# Volume per atom and density of crystals that contain oxygen

The table lists the volume per atom and density of 10 crystals that contain oxygen, calculated with PBEsol+D4 in GPAW. Mean atomic masses follow from the formulas, not from the calculations.

| crystal | mean atomic mass (u) | volume per atom (Å³) | density (g/cm³) |
|---|---|---|---|
| MgO2 (R-3m) | 18.77 | 9.9 | 3.1 |
| KAlO3 (cubic perovskite) | 22.82 | 11.0 | 3.5 |
| TiO (WC type) | 31.93 | 9.4 | 5.7 |
| ZnO (wurtzite) | 40.69 | 11.6 | 5.8 |
| SrNbO3 (cubic perovskite) | 45.70 | 12.8 | 5.9 |
| BaTiO3 (P4mm) | 46.64 | 12.6 | 6.2 |
| ZrO2 (fluorite) | 41.07 | 10.6 | 6.4 |
| CuO (WC type) | 39.77 | 9.2 | 7.2 |
| PbZrO3 (Amm2) | 69.28 | 14.2 | 8.1 |
| HfPbO3 (cubic perovskite) | 86.74 | 13.9 | 10.4 |

The volume per atom is largest for PbZrO3 and smallest for CuO, at 14.2 Å³ and 9.2 Å³. A higher mean atomic mass tends to go with a larger volume per atom. Against this, CuO has a higher mean atomic mass than MgO2 (39.77 u against 18.77 u) but a smaller volume per atom (9.2 Å³ against 9.9 Å³).